Here are 12 films with (110) faces with their band gap, ionisation energy and electron affinity, all calculated with PW91 in Quantum ESPRESSO 7.5. Before these calculations, PBEsol serves to relax the crystal structures.

```
crystal	crystal structure	film	band gap (eV)	ionisation energy (eV)	electron affinity (eV)
LiCl(110)	–	7 Å, Li at the surface	5.10	6.8	1.736
HfNF(110)	half-Heusler	16.3 Å	3.16	5.0	1.802
YScN2(110)	P4/mmm	4.7 Å	0.38	2.8	2.433
TlBr(110)	rock salt	9.3 Å	2.74	5.4	2.694
SiGe(110)	zinc blende	5.9 Å, H-capped	1.54	4.8	3.227
PbS(110)	rock salt	12.5 Å	1.06	4.6	3.502
LiAgCl2(110)	–	7 Å, Ag at the surface	2.03	6.1	4.037
GaSb(110)	zinc blende	10.8 Å	0.46	4.5	4.048
InP(110)	zinc blende	10.4 Å	1.06	5.2	4.134
GaN(110)	zinc blende	9.5 Å	1.63	5.8	4.206
InAs(110)	zinc blende	12.9 Å	0.56	4.9	4.313
HgS(110)	zinc blende	10.4 Å	0.50	5.5	5.029
```

I see a tendency for the ionisation energy to be higher in crystals whose band gap is larger. SiGe(110) and HgS(110) go against this: SiGe(110) has the larger band gap (1.54 eV against 0.50 eV), yet its ionisation energy is lower, 4.8 eV against 5.5 eV. The band gap is largest for LiCl(110), at 5.10 eV, and smallest for YScN2(110), at 0.38 eV.